**Change in volume per atom and distance to the site's neighbours of selected point defects in crystals that contain silicon**

We report the change in volume per atom and distance to the site's neighbours of 11 point defects in crystals that contain silicon. All values were obtained from r2SCAN calculations performed with VASP.

```
crystal     crystal structure                      defect  change in volume (%)  mean distance to neighbours (Å)
Si4Sn                   I-4m2                    12.5% Co                 -3.65                           2.3325
Ni4Si3Ge                   R3                    6.25% Fe                 -0.77                           2.5741
Ti5Si3               P6_3/mcm                    8.33% Ge                  0.36                           2.7409
Si3Ge4Sn                 Pmm2                    12.5% As                  0.42                           2.5575
MgZnSi2As4                I-4                    12.5% Ga                  0.68                           2.4414
ZrTi2PdSi4                 Pm                    12.5% Ge                  1.49                           2.6722
Si3Sn2C                  P3m1  In-doped, cell of 24 atoms                  1.55                           2.6517
SiGe2                    P3m1  Sb-doped, cell of 24 atoms                  2.98                           2.6088
SiGe3                   P-6m2                    16.7% In                  5.42                           2.6372
CoSi2                fluorite                    12.5% Cd                  6.86                           2.4903
CaSiO3       cubic perovskite  Bi-doped, cell of 40 atoms                  9.10                           2.0443
```

A comparison of the change in volume per atom with the distance to the site's neighbours yields no discernible pattern across this set. Among the crystals considered, Ti5Si3 with 8.33% Ge has the largest distance to the site's neighbours (2.7409 Å), while Bi-doped CaSiO3 has the smallest (2.0443 Å).